# Band gaps for a set of crystals of space group C2/m

Listed below are 9 crystals of space group C2/m together with their band gaps, as calculated in GPAW 26.7.0 at the GLLB-SC level. We take the structures as relaxed with rev-vdW-DF2, a separate method from the one behind the tabulated values. Bear in mind that the mean atomic mass is a property of the formula alone and not an output of the calculations.

| crystal | band gap (eV) | mean atomic mass (u) |
|---|---|---|
| PbSnS2 | 0.17 | 97.5 |
| ZnGeO2 | 2.18 | 42.5 |
| Tl2SnTe3 | 0.43 | 151.7 |
| GeSnBi4Se8 | 0.70 | 118.5 |
| MgGeO2 | 3.97 | 32.2 |
| GaInBr2Cl2 | 2.88 | 69.2 |
| CdSnCl4 | 4.54 | 62.2 |
| GeBiSbTe4 | 0.67 | 130.5 |
| SnPbBr4 | 3.73 | 107.6 |

The mean atomic mass and the band gap tend to move in opposite directions: a higher mean atomic mass mostly goes with a smaller band gap. The trend does not hold for GeSnBi4Se8 and PbSnS2. Although the mean atomic mass of GeSnBi4Se8 is higher (118.5 u against 97.5 u), its band gap of 0.70 eV is larger than the 0.17 eV of PbSnS2. Compare also SnPbBr4 with ZnGeO2. Of the two, SnPbBr4 has the higher mean atomic mass, 107.6 u as opposed to 42.5 u, and yet the larger band gap, 3.73 eV as opposed to 2.18 eV. For the band gap, the extremes are CdSnCl4 (4.54 eV) and PbSnS2 (0.17 eV), the former being the largest and the latter the smallest.